Densities of states near the Fermi level of crystals that contain selenium

In this section I turn to 8 crystals that contain selenium. Their densities of states near the Fermi level, as listed below, come from calculations with PBEsol that I carried out in VASP 6.6.1. I did not relax the structures with the method used for the properties but beforehand, with PBE+D3(BJ). The mean atomic mass is derived from the formula of each crystal and not from the calculations.

\begin{tabular}{lrr}
\hline
crystal & DOS within 0.2 eV of the Fermi level (states/eV per atom) & mean atomic mass (u) \\
\hline
TiSeS (P3m1) & 0.26 & 52.97 \\
Ti3Te2Se4 (P-3m1) & 0.41 & 79.41 \\
TiSnSe4 (C2/m) & 0.35 & 80.41 \\
Zr3Te2Se4 (P-3m1) & 0.25 & 93.86 \\
HfTaSe2S2 (Pm) & 0.34 & 96.92 \\
NbBiSe4 (P-6m2) & 0.84 & 102.96 \\
Sn3Te2Se4 (P-3m1) & 0.28 & 103.02 \\
Hf3Te2Se4 (P-3m1) & 0.22 & 122.95 \\
\hline
\end{tabular}

Between density of states near the Fermi level and mean atomic mass the table shows no evident connection. No crystal in the table exceeds NbBiSe4 in density of states near the Fermi level (0.84 states/eV per atom), and none falls below Hf3Te2Se4 (0.22 states/eV per atom). A steady fall of the density of states near the Fermi level appears in the series Ti3Te2Se4 0.41 states/eV per atom, Zr3Te2Se4 0.25 states/eV per atom, Hf3Te2Se4 0.22 states/eV per atom, in which only one element changes, moving down a group.